### Values of basal-plane Drude plasma energy and density for crystals of space group P3m1

For each of 12 crystals of space group P3m1, the table gives the basal-plane Drude plasma energy and density as calculated with r2SCAN in the unnamed code.

```
crystal   basal-plane Drude plasma energy (eV)  density (g/cm³)
RhRu                                       8.4            12.42
NiRhRu2                                    6.8            11.67
Hf2TiCN2                                   6.3            10.96
Al2CuPt                                    6.2             8.99
ZrMo2CN2                                   5.7             8.21
VWMoC                                      5.2            10.94
HfRuN                                      3.8            12.13
AlWN2                                      3.2             8.96
NbVN2                                      3.1             6.04
HfNbN                                      2.6            10.91
TaSi2C3                                    2.6             6.50
TiVCN                                      2.5             5.61
```

A higher density mostly goes with a higher basal-plane Drude plasma energy in these crystals. The trend does not hold for HfRuN relative to Al2CuPt: density 12.13 g/cm³ against 8.99 g/cm³, basal-plane Drude plasma energy 3.8 eV against 6.2 eV. The crystal with the higher density thus has the lower basal-plane Drude plasma energy.

No crystal in the table exceeds RhRu in density (12.42 g/cm³), and none falls below TiVCN (5.61 g/cm³). Averaged over the 3 crystals that contain ruthenium, the density is 12.07 g/cm³. The average over the others is 8.57 g/cm³. Although VWMoC and HfNbN nearly agree in density, at 10.94 g/cm³ and 10.91 g/cm³, their values of basal-plane Drude plasma energy are distinct: 5.2 eV and 2.6 eV.